**Crystals of space group R3m that contain tin: formation energy, mean nearest-neighbour distance and density of states near the Fermi level**

The table lists the formation energy, mean nearest-neighbour distance and density of states near the Fermi level of 10 crystals of space group R3m that contain tin. All values were calculated with PBE+D3(BJ) in CP2K.

| crystal | formation energy (eV/atom) | mean nearest-neighbour distance (Å) | DOS within 0.2 eV of the Fermi level (states/eV per atom) |
|---|---|---|---|
| AlAgAu5Sn | -0.069 | 2.7597 | 0.3 |
| Li5AlAgSn | -0.267 | 2.7069 | 0.3 |
| SnPbNCl | -0.135 | 2.6573 | 0.2 |
| GeSn | 0.089 | 2.6397 | 0.2 |
| Zn5AlAgSn | 0.114 | 2.6383 | 0.3 |
| ZnSnAs2 | -0.095 | 2.5137 | 0.1 |
| AlCu5AgSn | 0.029 | 2.4916 | 0.3 |
| GeSnPbC | 0.826 | 2.3664 | 0.2 |
| GeSnSeC | 0.725 | 2.2517 | 0.4 |
| GeSnCS | 0.593 | 2.2248 | 0.3 |

The mean nearest-neighbour distance ranges from 2.2248 Å for GeSnCS to 2.7597 Å for AlAgAu5Sn. There is a trend. A higher formation energy tends to go with a smaller mean nearest-neighbour distance. Not every pair follows the trend. Take AlAgAu5Sn and SnPbNCl, with a formation energy of -0.069 eV/atom and -0.135 eV/atom. The mean nearest-neighbour distance values are 2.7597 Å and 2.6573 Å. So the mean nearest-neighbour distance of AlAgAu5Sn is larger, against the trend.